### A look at change in volume per atom and density of states near the Fermi level in carbon-doped crystals

What follows are the calculated change in volume per atom and density of states near the Fermi level of 20 carbon-doped crystals. The method was r2SCAN, and the program was the unnamed code.

\begin{tabular}{lrrrr}
\hline
crystal & crystal structure & defect & change in volume (\%) & DOS within 0.4 eV of the Fermi level (states/eV per atom) \\
\hline
BaN2 & C2/c & C-doped, cell of 24 atoms & 1.504 & 0.490 \\
Ni & fcc & C-doped, cell of 27 atoms & 0.857 & 1.132 \\
HfTi7N4 & Amm2 & C-doped, cell of 24 atoms & 0.756 & 0.471 \\
NbO & Pm-3m & C-doped, cell of 24 atoms & 0.738 & 0.288 \\
Ti2N & I4\_1/amd & C-doped, cell of 30 atoms & 0.628 & 0.454 \\
Zr3InN2 & P6\_3/mmc & C-doped, cell of 36 atoms & 0.589 & 0.459 \\
Zr2Hf3N5 & R-3m & C-doped, cell of 30 atoms & 0.577 & 0.287 \\
Zr2HfTi2N5 & Cm & C-doped, cell of 30 atoms & 0.492 & 0.362 \\
TaNbN2 & P-6 & C-doped, cell of 36 atoms & 0.285 & 0.094 \\
TiN & I4/mmm & C-doped, +0.75\% biaxial strain in the (001) plane, cell of 32 atoms & 0.198 & 0.405 \\
V3GeN & Cmcm & C-doped, cell of 30 atoms & 0.198 & 0.713 \\
HfWN2 & P-6m2 & C-doped, cell of 36 atoms & 0.174 & 0.118 \\
InBSbN & R3m & C-doped, cell of 28 atoms & 0.110 & 0.110 \\
Fe5SiB2 & I4/mcm & C-doped, cell of 32 atoms & -0.124 & 0.531 \\
Ga5AsP2N2 & R3m & C-doped, cell of 30 atoms & -0.270 & 0.082 \\
AlGa4P2N3 & R3m & C-doped, cell of 30 atoms & -0.425 & 0.065 \\
CoNi3Si4 & R3 & C-doped, cell of 32 atoms & -1.165 & 0.307 \\
Mo5Si3 & I4/mcm & C-doped, cell of 32 atoms & -1.648 & 0.648 \\
V5S4 & I4/m & C-doped, cell of 27 atoms & -1.677 & 0.598 \\
HfP & P6\_3/mmc & C-doped, cell of 32 atoms & -1.768 & 0.256 \\
\hline
\end{tabular}

There is no clear link between the density of states near the Fermi level and the change in volume per atom in these crystals. At the top of the change in volume per atom scale sits C-doped BaN2, with 1.504 %. At the bottom sits C-doped HfP, with −1.768 %. The 3 crystals that contain silicon have a mean change in volume per atom of −0.979 %. The others average 0.174 %.